r2SCAN calculations in VASP give the density of states near the Fermi level and work function of the 10 films with (010) faces listed here. These calculations use structures previously relaxed with PBEsol.

| crystal | crystal structure | film | DOS within 0.2 eV of the Fermi level (states/eV per atom) | work function (eV) |
|---|---|---|---|---|
| WMoO4(010) | Cmmm | 14.0 Å | 0.31 | 5.3 |
| PdPtSi2(010) | P2_1/m | 7.1 Å | 0.34 | 4.9 |
| Nb2Te3(010) | C2/m | 7.3 Å | 0.41 | 4.6 |
| TiAl2(010) | Cmmm | 18.1 Å | 0.43 | 4.4 |
| Pt3TeSe4S(010) | Cm | 7.6 Å | 0.48 | 5.1 |
| FeNiB2(010) | Pmn2_1 | 15.3 Å | 0.49 | 4.4 |
| InPt4Sb(010) | C2/m | 4.0 Å | 0.49 | 4.8 |
| Ta2NbN3(010) | Imm2 | 4.5 Å | 0.58 | 4.3 |
| Al4RuMo(010) | Cmmm | 12.7 Å | 0.59 | 3.9 |
| TaW2Si4Ge2(010) | Cm | 9.2 Å | 0.60 | 4.3 |

As a rule, where the work function is larger, the density of states near the Fermi level is lower. InPt4Sb(010) and TiAl2(010) run against this: InPt4Sb(010) has the larger work function (4.8 eV against 4.4 eV), yet its density of states near the Fermi level is higher (0.49 states/eV per atom against 0.43 states/eV per atom). One more counterexample is given by Pt3TeSe4S(010) and Nb2Te3(010). The work function of Pt3TeSe4S(010), 5.1 eV, is larger than the 4.6 eV of Nb2Te3(010), yet the density of states near the Fermi level of Pt3TeSe4S(010), 0.48 states/eV per atom, is higher than the 0.41 states/eV per atom of Nb2Te3(010). WMoO4(010) has the largest work function, 5.3 eV, and Al4RuMo(010) the smallest, 3.9 eV. For the 3 crystals that contain platinum, the mean work function is 4.9 eV. For the rest it is 4.5 eV.